Table of work function, surface energy and density of states near the Fermi level for films with (110) faces

The table below lists 8 films with (110) faces. For each crystal it gives the work function, surface energy and density of states near the Fermi level. All values were calculated with PBEsol in VASP.

| crystal | crystal structure | film | work function (eV) | surface energy (J/m²) | DOS within 0.2 eV of the Fermi level (states/eV per atom) |
|---|---|---|---|---|---|
| Zr2CO(110) | P4/mmm | 6.9 Å | 2.73 | 1.468 | 0.4 |
| ZrTi2N3(110) | I4/mmm | 4.4 Å | 2.49 | 1.514 | 0.5 |
| TiTa2W2C5(110) | I4/mmm | 6.6 Å | 3.93 | 1.677 | 0.5 |
| CaHfZnIr(110) | F-43m | 7.0 Å | 3.61 | 1.051 | 0.6 |
| AlNiCuRh(110) | Pmm2 | 6.4 Å | 4.92 | 1.634 | 0.9 |
| Hf2Au(110) | I4/mmm | 11.3 Å | 3.93 | 2.124 | 1.1 |
| Co5Pd(110) | P4/mmm | 3.6 Å | 4.83 | 2.522 | 1.2 |
| HfCu(110) | CsCl type | 4.5 Å | 3.98 | 1.949 | 1.5 |

A pattern appears when we sort by work function. As the work function becomes larger, the density of states near the Fermi level mostly becomes higher. Some crystals may break the pattern. The trend has exceptions, and AlNiCuRh(110) and HfCu(110) are one example. AlNiCuRh(110) has a larger work function than HfCu(110) (4.92 eV versus 3.98 eV). Still, the density of states near the Fermi level of AlNiCuRh(110) is lower (0.9 states/eV per atom versus 1.5 states/eV per atom). Compare TiTa2W2C5(110) and HfCu(110). Their work function is almost the same, 3.93 eV and 3.98 eV. Their density of states near the Fermi level is clearly different, 0.5 states/eV per atom and 1.5 states/eV per atom. The work function is largest for AlNiCuRh(110). Its value is 4.92 eV. The work function is smallest for ZrTi2N3(110). Its value is 2.49 eV.